# Density and Poisson's ratio for crystals of space group Cm

We calculated the density and Poisson's ratio of 7 crystals of space group Cm at the PET-OMAD-S+D3(BJ) level with UPET 0.3.1. The values are listed in the table below.

| crystal | density (g/cm³) | Poisson's ratio |
|---|---|---|
| WMo2Se4S2 | 7.79 | 0.2353 |
| BiSb3Se2S4 | 6.06 | 0.2937 |
| AlGaInN3 | 5.82 | 0.2984 |
| YSc4InN6 | 5.56 | 0.2146 |
| Na4VInO6 | 3.42 | 0.3149 |
| Al5GaAs2P4 | 3.21 | 0.2951 |
| Al4GaP5 | 2.78 | 0.2886 |

The values of density span the interval between 2.78 g/cm³, for Al4GaP5, and 7.79 g/cm³, for WMo2Se4S2. We find no consistent trend linking the Poisson's ratio to the density among the entries listed. Of the crystals listed, 3 contain gallium. Their density averages 3.94 g/cm³, whereas the remaining crystals average 5.71 g/cm³.